Listed here are density and mean nearest-neighbour distance for 16 crystals of two elements. They were obtained from calculations with Quantum ESPRESSO 7.5 at the PBEsol level. Unlike the other columns, the mean atomic mass is obtained from the formula and not computed.

| crystal | structure | density (g/cm³) | mean nearest-neighbour distance (Å) | mean atomic mass (u) |
|---|---|---|---|---|
| Ca3La | Cu3Au type | 2.732 | 3.819 | 65 |
| Mg2Cd | Cmcm | 4.261 | 3.026 | 54 |
| InSb | Pmmn | 7.346 | 3.021 | 118 |
| Mg5Al3 | Amm2 | 2.132 | 2.981 | 25 |
| Al2Pb | CdI2 type | 6.593 | 2.925 | 87 |
| CaSe | P6_3/mmc | 3.193 | 2.865 | 60 |
| Li3In2 | R-3m | 4.505 | 2.820 | 50 |
| Ti2Zn | I4/mmm | 5.745 | 2.774 | 54 |
| SiSb2 | Pa-3 | 6.190 | 2.750 | 91 |
| In2Pt3 | P6_3/mmc | 14.676 | 2.738 | 163 |
| Nb3Fe | Fm-3m | 9.003 | 2.716 | 84 |
| NiRu | R-3m | 10.978 | 2.514 | 80 |
| PtSi | I-4m2 | 12.121 | 2.464 | 112 |
| Co5Mo3 | R32 | 10.038 | 2.342 | 73 |
| Pt5B4 | P6_3/mmc | 16.343 | 2.128 | 113 |
| TiO2 | P4_2/nmc | 4.569 | 1.887 | 27 |

Crystals with a larger mean nearest-neighbour distance tend to have a lower density, though not in every case. In2Pt3 and TiO2 do not follow this tendency. In2Pt3 has the larger mean nearest-neighbour distance (2.738 Å against 1.887 Å), but its density (14.676 g/cm³) is higher than that of TiO2 (4.569 g/cm³). With almost equal mean nearest-neighbour distances, 2.774 Å for Ti2Zn and 2.738 Å for In2Pt3, the two crystals differ clearly in density, at 5.745 g/cm³ and 14.676 g/cm³.